**Crystals that contain aluminium: band gaps**

The numbers below are calculated, not measured. They give band gaps for 9 crystals that contain aluminium, from AM05 runs in SIESTA. All crystal structures come from an earlier relaxation with PBE. The mean atomic mass column comes straight from the formula, not from the calculations.

| crystal | structure | mean atomic mass (u) | band gap (eV) |
|---|---|---|---|
| Hf4AlGa | I422 | 135.1 | 0.0 |
| AlNiCu | Imm2 | 49.7 | 0.0 |
| AlGa2InAs4 | R3m | 72.6 | 0.0 |
| Al2NiCu | R3m | 44.1 | 0.0 |
| Al3SbAs2 | Pm | 58.8 | 1.0 |
| Al3InP4 | Amm2 | 40.0 | 1.4 |
| NaAlO2 | Pna2_1 | 20.5 | 3.8 |
| Al3GaO6 | R3 | 24.7 | 4.4 |
| Al2O3 | Ia-3 | 20.4 | 5.1 |

Mean atomic mass and band gap tend to go opposite ways. Where the mean atomic mass is higher, the band gap is usually smaller. The trend breaks for Al3SbAs2 and Al2NiCu. Their mean atomic masses are 58.8 u and 44.1 u, their band gaps 1.0 eV and 0.0 eV. So Al3SbAs2 has the higher mean atomic mass but a larger band gap.